Below you'll find band gap and effective electron mass for 7 crystals of two elements. These are calculated values (LDA, run in Elk 10.4.9). For the geometries, I used structures that had already been relaxed with rev-vdW-DF2, a different method. The values for mean atomic mass follow from the formula alone and weren't calculated.

```json
[
  {"crystal": "PbO", "structure": "P4/nmm", "mean atomic mass (u)": 111.60, "band gap (eV)": 1.2, "electron mass (mₑ)": 0.322},
  {"crystal": "ZrS2", "structure": "CdI2 type", "mean atomic mass (u)": 51.78, "band gap (eV)": 0.7, "electron mass (mₑ)": 0.573},
  {"crystal": "GaN", "structure": "P-6m2", "mean atomic mass (u)": 41.87, "band gap (eV)": 1.3, "electron mass (mₑ)": 0.173},
  {"crystal": "GaN", "structure": "P6_3/mmc", "mean atomic mass (u)": 41.87, "band gap (eV)": 1.3, "electron mass (mₑ)": 0.199},
  {"crystal": "AlN", "structure": "P6_3/mmc", "mean atomic mass (u)": 20.49, "band gap (eV)": 1.8, "electron mass (mₑ)": 0.300},
  {"crystal": "BN", "structure": "P-6m2", "mean atomic mass (u)": 12.41, "band gap (eV)": 4.2, "electron mass (mₑ)": 0.841},
  {"crystal": "BN", "structure": "P6_3/mmc", "mean atomic mass (u)": 12.41, "band gap (eV)": 3.4, "electron mass (mₑ)": 0.508}
]
```

The band gap ranges from 0.7 eV for ZrS2 up to 4.2 eV for BN (P-6m2). Crystals with a larger band gap mostly have a lower mean atomic mass, though not in every case. One exception is PbO compared with ZrS2: the band gap of PbO is larger (1.2 eV against 0.7 eV), but its mean atomic mass is higher, at 111.60 u against 51.78 u. The series BN (P6_3/mmc) 3.4 eV, AlN 1.8 eV, GaN (P6_3/mmc) 1.3 eV swaps one element for the next one down its group, and each swap lowers the band gap.